## Crystals of space group C2/c and their net spin moment per atom and lattice parameter c

The table lists the net spin moment per atom and lattice parameter c of 7 crystals of space group C2/c, calculated with r2SCAN in the unnamed plane-wave code.

```
crystal     net moment per atom (μB)  c (Å)
Mn5Ge2                         2.528   6.94
FeTeO4F                        0.714   7.72
FeSO4F                         0.714   7.34
V2S5                           0.571   5.92
SrCoGe2O6                      0.300   5.49
Ga2Co3GeSn                     0.231   5.81
KFeSe2                         0.000   5.66
```

On the whole, the net spin moment per atom and the lattice parameter c rise together, with a larger net spin moment per atom mostly matching a larger lattice parameter c. Mn5Ge2 and FeTeO4F run against this tendency. Mn5Ge2 has the larger net spin moment per atom of the two (2.528 μB against 0.714 μB), yet its lattice parameter c is smaller (6.94 Å against 7.72 Å). The net spin moment per atom is largest for Mn5Ge2 and smallest for KFeSe2.